## A comparison of minimum direct gaps among crystals of space group Pm-3m

Here we give the minimum direct gaps for 15 crystals of space group Pm-3m. These are calculated values, obtained with HSE06 in VASP 6.6.1. All calculations start from structures previously relaxed with PBEsol. Keep in mind that the mean atomic mass is taken from the formula and is not an output of the calculations.

```
crystal   mean atomic mass (u)  minimum direct gap (eV)
Sr3BiAs                 109.35                    0.207
SnPb3Te4                156.34                    0.214
Sr3SbN                   79.73                    0.932
Li3AuO                   46.76                    1.013
MgB6                     12.74                    1.310
Na3AuO                   56.39                    1.778
ScIn3N4                  55.68                    1.915
Mg3SbH3                  28.24                    2.334
Ca3ZnO4                  31.20                    2.869
Sr4SeS3                  65.70                    3.288
ScAl3N4                  22.74                    3.428
Al3InN4                  31.47                    4.515
Mg3CdO4                  31.17                    4.737
Mg3ZnO4                  25.29                    5.224
Li3ClO                   14.45                    6.460
```

- On the whole, the larger the minimum direct gap, the lower the mean atomic mass.
- The trend has exceptions. Al3InN4 has a larger minimum direct gap than MgB6 (4.515 eV against 1.310 eV), yet its mean atomic mass, 31.47 u, is higher than that of MgB6, 12.74 u.
- Sr3BiAs and Li3ClO mark the lower and upper limits of the minimum direct gap, with 0.207 eV and 6.460 eV respectively.